**Worked example: mean nearest-neighbour distance, maximum zone-centre phonon frequency without LO shift and minimum optical phonon frequency of crystals of space group R3m that contain oxygen**

Here we look at 9 crystals of space group R3m that contain oxygen. Their mean nearest-neighbour distance, maximum zone-centre phonon frequency without LO shift and minimum optical phonon frequency were calculated with r2SCAN, using the unnamed plane-wave code, and are collected in the table.

```
crystal    mean nearest-neighbour distance (Å)  max. phonon at Γ, no LO shift (cm⁻¹)  min. optical phonon at Γ (cm⁻¹)
ZnO                                       1.97                                   558                             57.7
HfPbO3                                    2.11                                   572                             77.0
CdO                                       2.19                                   453                             33.5
ScAlSb2O6                                 1.96                                   760                             71.8
Lu2O3                                     2.16                                   605                             77.8
GaInCdO4                                  2.04                                   624                             66.4
Ga2O3                                     1.94                                   720                            130.1
ZnAlInO4                                  1.94                                   695                             96.4
Y2O3                                      2.21                                   580                            107.2
```

On the whole, the mean nearest-neighbour distance decreases as the maximum zone-centre phonon frequency without LO shift increases. Not every pair follows this. Although Lu2O3 has a higher maximum zone-centre phonon frequency without LO shift than ZnO (605 cm⁻¹ against 558 cm⁻¹), its mean nearest-neighbour distance is larger (2.16 Å against 1.97 Å).